Computed mean nearest-neighbour distance, formation energy and band gap of crystals that contain bromine

The mean nearest-neighbour distance, formation energy and band gap of 10 crystals that contain bromine were determined by PBEsol calculations in the unnamed plane-wave code and are presented below.

| crystal | structure | mean nearest-neighbour distance (Å) | formation energy (eV/atom) | band gap (eV) |
|---|---|---|---|---|
| Cs2Pb2Br3Cl3 | P4mm | 3.0761 | −1.473 | 1.497 |
| Cs2GePbI2Br4 | I4/mmm | 3.0485 | −1.249 | 0.717 |
| Sr5Br8Cl2 | P4/n | 3.0305 | −2.362 | 4.493 |
| Cs2InAgBr6 | Fm-3m | 2.9340 | −1.292 | 0.000 |
| Cs4ZrHfBr12 | R-3m | 2.8782 | −1.835 | 2.796 |
| CaMnSbBr | Pmm2 | 2.7482 | −0.565 | 0.000 |
| Ag2Br3 | R-3c | 2.7311 | −0.377 | 0.000 |
| Cs2PtBr3F3 | Fmm2 | 2.4593 | −1.654 | 1.563 |
| Ni2SbBr | P-4m2 | 2.4176 | 0.073 | 0.000 |
| GaAgBrN | R3m | 2.1581 | −0.210 | 0.000 |

Among the crystals considered, Ni2SbBr has the highest formation energy (0.073 eV/atom), while Sr5Br8Cl2 has the lowest (−2.362 eV/atom). With some exceptions, the crystals with a higher formation energy show a smaller band gap. One departure from the trend concerns Cs2GePbI2Br4 and Cs2InAgBr6: the formation energy of Cs2GePbI2Br4 is higher (−1.249 eV/atom versus −1.292 eV/atom), yet its band gap (0.717 eV) is larger than that of Cs2InAgBr6 (0.000 eV). Averaged over the 5 crystals that contain caesium, the formation energy is −1.501 eV/atom. The other crystals average −0.688 eV/atom.